**Calculated defect formation energy and maximum shift of a host atom of hydrogen interstitials**

Listed here are the defect formation energy and maximum shift of a host atom of 13 hydrogen interstitials. Each value was computed with PBEsol in VASP 6.6.1.

```
crystal,crystal structure,defect,defect formation energy (eV),max. shift of a host atom (Å)
MgO,wurtzite,"H interstitial, cell of 37 atoms",2.5,0.8
ZnSe,I-4m2,"H interstitial, +1.2% biaxial strain in the (001) plane, cell of 33 atoms",2.1,0.6
MgZnO2,Amm2,"H interstitial, −0.5% biaxial strain in the (10-10) plane, cell of 33 atoms",1.8,0.4
Al3Ga2InN6,P3m1,"H interstitial, cell of 37 atoms",1.7,0.5
Al3GaInP5,R3m,"H interstitial, cell of 31 atoms",1.6,0.3
PbTiO3,P4mm,"H interstitial, cell of 31 atoms",1.2,0.2
HfTiO4,P2_1/m,"H interstitial, cell of 25 atoms",1.1,0.4
Pb4TeSe3,Pm-3m,"H interstitial, cell of 33 atoms",1.1,0.3
Ir3Mo,Cu3Au type,"H interstitial, cell of 33 atoms",0.7,0.1
GaInCu2O4,P-3m1,"H interstitial, cell of 33 atoms",0.6,0.1
In2Ni,antifluorite,"H interstitial, cell of 25 atoms",0.3,0.1
CoPtO2,R-3m,"H interstitial, cell of 29 atoms",0.3,0.1
Rb,bcc,"H interstitial, cell of 33 atoms",0.0,0.3
```

The defect formation energy is highest for the H interstitial in MgO (2.5 eV) and lowest for the H interstitial in Rb (0.0 eV). The maximum shift of a host atom and the defect formation energy tend to go together. A larger maximum shift of a host atom usually comes with a higher defect formation energy. Compare the H interstitial in Rb and the H interstitial in Ir3Mo. The maximum shift of a host atom is larger for the H interstitial in Rb (0.3 Å) than for the H interstitial in Ir3Mo (0.1 Å). The defect formation energy is lower for the H interstitial in Rb (0.0 eV) than for the H interstitial in Ir3Mo (0.7 eV). The H interstitial in HfTiO4 against the H interstitial in Al3GaInP5 is a further exception. For the H interstitial in HfTiO4 the maximum shift of a host atom is 0.4 Å, for the H interstitial in Al3GaInP5 it is 0.3 Å, so the H interstitial in HfTiO4 has the larger maximum shift of a host atom. The defect formation energy of the H interstitial in HfTiO4 is 1.1 eV, which is lower than 1.6 eV.

The defects carry no charge. Atoms are exchanged with the pure elements in the energies given.